## Maximum zone-centre phonon frequency without LO shift, band gap, minimum optical phonon frequency and effective electron mass for crystals that contain nitrogen

We calculated the maximum zone-centre phonon frequency without LO shift, band gap, minimum optical phonon frequency and effective electron mass of 8 crystals that contain nitrogen with r2SCAN, using the unnamed plane-wave code. The values are collected below.

```
crystal	structure	max. phonon at Γ, no LO shift (cm⁻¹)	band gap (eV)	min. optical phonon at Γ (cm⁻¹)	electron mass (mₑ)
Sc2AlN3	R3	710.1	2.1	172	0.74
Sc3Al2N5	I4/mmm	817.9	0.7	98	0.26
Cd2SiGeN4	I-4	857.2	1.7	123	0.22
Ge3Sn3N8	P-6	869.6	1.2	-58	0.18
Li4HN	I4_1/a	903.8	2.5	173	0.51
Si2PbN4	I-42d	926.6	1.3	112	0.30
Si3N4	P31c	1037.1	5.3	203	0.69
ScIn2BN4	P3m1	1248.6	0.9	-334	0.21
```

- Sc2AlN3 has the largest effective electron mass, at 0.74 mₑ. Ge3Sn3N8 has the smallest, at 0.18 mₑ.
- The effective electron mass mostly follows the minimum optical phonon frequency. A crystal whose minimum optical phonon frequency is higher usually also has a larger effective electron mass.
- Cd2SiGeN4 goes against this tendency. Its minimum optical phonon frequency is higher than that of Sc3Al2N5 (123 cm⁻¹ against 98 cm⁻¹), yet its effective electron mass is smaller (0.22 mₑ against 0.26 mₑ).
- The minimum optical phonon frequency hardly separates Sc2AlN3 (172 cm⁻¹) from Li4HN (173 cm⁻¹). The effective electron mass does, at 0.74 mₑ against 0.51 mₑ.

In this table, a negative phonon frequency marks an imaginary mode, so the structure as given is not stable.